Table of layer spacing, energy above the bulk and mean nearest-neighbour distance for sheets that contain sulfur

The table below lists the layer spacing, energy above the bulk and mean nearest-neighbour distance of 15 sheets that contain sulfur, calculated with PET-OMat-S+D3(BJ) in UPET 0.3.1.

```
crystal          form  layer spacing (Å)  energy above the bulk (J/m²)  mean nearest-neighbour distance (Å)
LaBiS2O      2 layers              13.86                           0.7                                 2.51
Bi2Te2S      2 layers               9.78                           0.4                                 3.00
Sc2Sb2Te3S3  2 layers               9.69                           0.4                                 2.65
InSbTe2S     3 layers               9.39                           0.4                                 2.85
GaInS2       2 layers               7.87                           0.3                                 2.45
Sn2Se3S      2 layers               6.03                           0.4                                 2.66
SiSnSe2S2    2 layers               6.03                           0.3                                 2.44
HfSn3Se4S4   2 layers               5.99                           0.4                                 2.62
Sn3SeS5      3 layers               5.94                           0.3                                 2.59
Sn2SeS3      4 layers               5.94                           0.3                                 2.60
HfS2         3 layers               5.74                           0.4                                 2.54
WS3          2 layers               5.47                           0.4                                 2.23
AsPS3        2 layers               4.79                           0.3                                 2.17
Pt4SeS7      3 layers               4.78                           0.6                                 2.40
SI2O6        2 layers               4.16                           0.2                                 1.72
```

A larger layer spacing mostly goes with a larger mean nearest-neighbour distance in this table. Compare LaBiS2O and Sn2Se3S: the layer spacing is 13.86 Å for LaBiS2O and 6.03 Å for Sn2Se3S, so LaBiS2O has the larger layer spacing. Its mean nearest-neighbour distance, however, is smaller: 2.51 Å against 2.66 Å. The mean nearest-neighbour distance ranges from 1.72 Å for SI2O6 to 3.00 Å for Bi2Te2S.